The table below lists the net spin moment per atom and density of 10 crystals that contain fluorine, all calculated with PBEsol in Quantum ESPRESSO. Whether all of these crystals can be made was not settled by these calculations. Some of them exist only on paper.

```
crystal,structure,net moment per atom (μB),density (g/cm³)
NaFeF3,Cmcm,0.800,3.9
LiMnF3,P2_13,1.000,3.5
NaZr2CoF11,C2/m,0.200,3.7
CsRbKCrF6,F-43m,0.300,4.0
RbNiF3,cubic perovskite,0.000,5.1
RbCoF3,cubic perovskite,0.000,4.9
KCoF3,P4/mmm,0.000,4.0
Rb2KFeF6,Fm-3m,0.500,3.6
CaMnF4,I4/mcm,0.833,3.7
Rb2CrF6,Fm-3m,0.222,3.7
```

Across the table, the density was generally lower for crystals whose net spin moment per atom was larger. NaFeF3 did not follow this tendency. Its net spin moment per atom was larger than that of NaZr2CoF11 (0.800 μB against 0.200 μB), yet its density was higher, at 3.9 g/cm³ against 3.7 g/cm³. CaMnF4 and Rb2KFeF6 were a further exception: CaMnF4 had the larger net spin moment per atom of the two (0.833 μB against 0.500 μB), yet its density was higher than that of Rb2KFeF6 (3.7 g/cm³ against 3.6 g/cm³).